The table below collects the maximum shift of a host atom and gap between filled and empty levels of 13 oxygen interstitials, all of which were calculated with PBEsol in VASP.

| crystal | crystal structure | defect | max. shift of a host atom (Å) | gap between filled and empty levels (eV) |
|---|---|---|---|---|
| HfGeO4 | I4_1/a | O interstitial, cell of 25 atoms | 0.555 | 4.145 |
| ZrHfO4 | Cmmm | O interstitial, cell of 25 atoms | 0.711 | 3.594 |
| LiH2BrO | Cmcm | O interstitial, cell of 41 atoms | 0.539 | 2.789 |
| Al2GaInO6 | Cm | O interstitial, cell of 31 atoms | 0.804 | 2.627 |
| HfSi4GeN8 | I-4 | O interstitial, cell of 29 atoms | 0.499 | 2.480 |
| Ba2SO | R-3m | O interstitial, cell of 29 atoms | 0.288 | 2.060 |
| MgSe | rock salt | O interstitial, cell of 33 atoms | 0.752 | 1.791 |
| GaN | wurtzite | O interstitial, cell of 37 atoms | 0.532 | 1.742 |
| ScAl3In2N6 | P3m1 | O interstitial, cell of 37 atoms | 0.569 | 0.930 |
| MgMnO2 | P2_1/m | O interstitial, cell of 33 atoms | 0.827 | 0.799 |
| Pb2TeSe | R-3m | O interstitial, cell of 29 atoms | 0.665 | 0.328 |
| Sc3AlN4 | P4/mmm | O interstitial, cell of 33 atoms | 0.685 | 0.093 |
| PbS | rock salt | O interstitial, cell of 33 atoms | 0.502 | 0.068 |

The maximum shift of a host atom offers little guidance as to the gap between filled and empty levels here, since the two show no clear connection across the table. Of all the crystals listed, the O interstitial in HfGeO4 shows the largest gap between filled and empty levels (4.145 eV), while the smallest gap between filled and empty levels belongs to the O interstitial in PbS (0.068 eV). Averaging the gap between filled and empty levels separately gives 3.406 eV for the 3 crystals that contain hafnium and 1.323 eV for the rest of the table. A close match in maximum shift of a host atom does not guarantee a similar gap between filled and empty levels: the O interstitial in HfSi4GeN8 and the O interstitial in PbS, with 0.499 Å and 0.502 Å, have a gap between filled and empty levels of 2.480 eV and 0.068 eV respectively.